For 15 crystals of space group Pmm2, we calculated the shear modulus, density and transverse speed of sound with SevenNet-l3i5, using SevenNet 0.13.0. The results are collected in the following table. Keep in mind that the mean atomic mass comes from the chemical formula, not from the calculations.

```json
[
  {"crystal": "GaAg6Sb", "shear modulus (GPa)": 9.9, "density (g/cm³)": 9.21, "transverse speed of sound (km/s)": 1.03, "mean atomic mass (u)": 105},
  {"crystal": "CuAg5Sn2", "shear modulus (GPa)": 11.9, "density (g/cm³)": 9.31, "transverse speed of sound (km/s)": 1.13, "mean atomic mass (u)": 105},
  {"crystal": "Zn2Hg2Te3S", "shear modulus (GPa)": 15.5, "density (g/cm³)": 6.46, "transverse speed of sound (km/s)": 1.55, "mean atomic mass (u)": 118},
  {"crystal": "ZnCdTeSe", "shear modulus (GPa)": 16.5, "density (g/cm³)": 5.39, "transverse speed of sound (km/s)": 1.75, "mean atomic mass (u)": 96},
  {"crystal": "Zn2Cd2TeSe3", "shear modulus (GPa)": 16.9, "density (g/cm³)": 5.32, "transverse speed of sound (km/s)": 1.78, "mean atomic mass (u)": 90},
  {"crystal": "In3SbAsP", "shear modulus (GPa)": 20.9, "density (g/cm³)": 5.16, "transverse speed of sound (km/s)": 2.01, "mean atomic mass (u)": 95},
  {"crystal": "MnCoCu3Pd3", "shear modulus (GPa)": 44.0, "density (g/cm³)": 9.48, "transverse speed of sound (km/s)": 2.15, "mean atomic mass (u)": 78},
  {"crystal": "TaNbNi6", "shear modulus (GPa)": 56.6, "density (g/cm³)": 10.52, "transverse speed of sound (km/s)": 2.32, "mean atomic mass (u)": 78},
  {"crystal": "BaHf2SnO6", "shear modulus (GPa)": 43.5, "density (g/cm³)": 8.00, "transverse speed of sound (km/s)": 2.33, "mean atomic mass (u)": 71},
  {"crystal": "IrRu11", "shear modulus (GPa)": 88.4, "density (g/cm³)": 12.90, "transverse speed of sound (km/s)": 2.62, "mean atomic mass (u)": 109},
  {"crystal": "BaCaHf2O6", "shear modulus (GPa)": 75.5, "density (g/cm³)": 7.26, "transverse speed of sound (km/s)": 3.23, "mean atomic mass (u)": 63},
  {"crystal": "Li2TaNbO6", "shear modulus (GPa)": 56.8, "density (g/cm³)": 4.93, "transverse speed of sound (km/s)": 3.40, "mean atomic mass (u)": 38},
  {"crystal": "Si7Sn", "shear modulus (GPa)": 39.0, "density (g/cm³)": 2.97, "transverse speed of sound (km/s)": 3.63, "mean atomic mass (u)": 39},
  {"crystal": "Ba2SrZr3O9", "shear modulus (GPa)": 79.2, "density (g/cm³)": 5.67, "transverse speed of sound (km/s)": 3.74, "mean atomic mass (u)": 52},
  {"crystal": "Si7Ge", "shear modulus (GPa)": 46.1, "density (g/cm³)": 2.69, "transverse speed of sound (km/s)": 4.14, "mean atomic mass (u)": 34}
]
```

The transverse speed of sound is highest for Si7Ge (4.14 km/s) and lowest for GaAg6Sb (1.03 km/s). On the whole, a higher transverse speed of sound tends to come with a lower mean atomic mass. An exception: IrRu11 has a transverse speed of sound of 2.62 km/s and Zn2Cd2TeSe3 one of 1.78 km/s, so the transverse speed of sound of IrRu11 is higher. Even so, the mean atomic mass of IrRu11 (109 u) is higher than that of Zn2Cd2TeSe3 (90 u).